Calculated lattice parameters a for crystals with the cubic Laves structure

The table lists 12 crystals with the cubic Laves structure together with their lattice parameters a, as calculated with PBE in VASP 6.6.1. Unlike the other columns, the mean atomic mass comes straight from the formula rather than from the calculations.

<table>
<tr><th>crystal</th><th>a (Å)</th><th>mean atomic mass (u)</th></tr>
<tr><td>Sr2Be</td><td>9.885</td><td>61</td></tr>
<tr><td>BBi2</td><td>9.062</td><td>143</td></tr>
<tr><td>HfPb2</td><td>8.821</td><td>198</td></tr>
<tr><td>NaTi2</td><td>8.026</td><td>40</td></tr>
<tr><td>Hf2Si</td><td>7.911</td><td>128</td></tr>
<tr><td>ZnAg2</td><td>7.745</td><td>94</td></tr>
<tr><td>SiGe2</td><td>7.743</td><td>58</td></tr>
<tr><td>Mg2B</td><td>7.730</td><td>20</td></tr>
<tr><td>TlMo2</td><td>7.674</td><td>132</td></tr>
<tr><td>MnRh2</td><td>7.202</td><td>87</td></tr>
<tr><td>Ru2Mo</td><td>7.117</td><td>99</td></tr>
<tr><td>V2Ir</td><td>6.851</td><td>98</td></tr>
</table>

The lattice parameter a ranges from 6.851 Å for V2Ir up to 9.885 Å for Sr2Be. We see no clear relation between the lattice parameter a and the mean atomic mass in this table. The lattice parameter a barely separates SiGe2 from TlMo2, at 7.743 Å and 7.674 Å, while the mean atomic mass does, at 58 u and 132 u.